I computed elastic constant C33 and Poisson's ratio for 11 crystals of three elements with MACE-MPA-0+D3(BJ), using MACE. The results are in the table.

```
crystal,structure,C33 (GPa),Poisson's ratio
Sc4GaN5,R-3m,448,0.2262
ZrSeS,P3m1,39,0.2366
In4Se3S,R3m,43,0.2636
TlSbO2,P4mm,12,0.2692
YAl3O6,R3,305,0.2741
LuAl3O6,R3,307,0.2754
SiBiTe3,P-31m,47,0.2756
Zr5SeS9,P3m1,49,0.2786
Hf3Si3N8,R3,314,0.2891
InGeTe3,R-3,33,0.2906
MgSn3O4,P4mm,41,0.3321
```

Of all entries, MgSn3O4 has the highest Poisson's ratio (0.3321) and Sc4GaN5 the lowest (0.2262). Sorting by elastic constant C33 gives no clear order in the Poisson's ratio.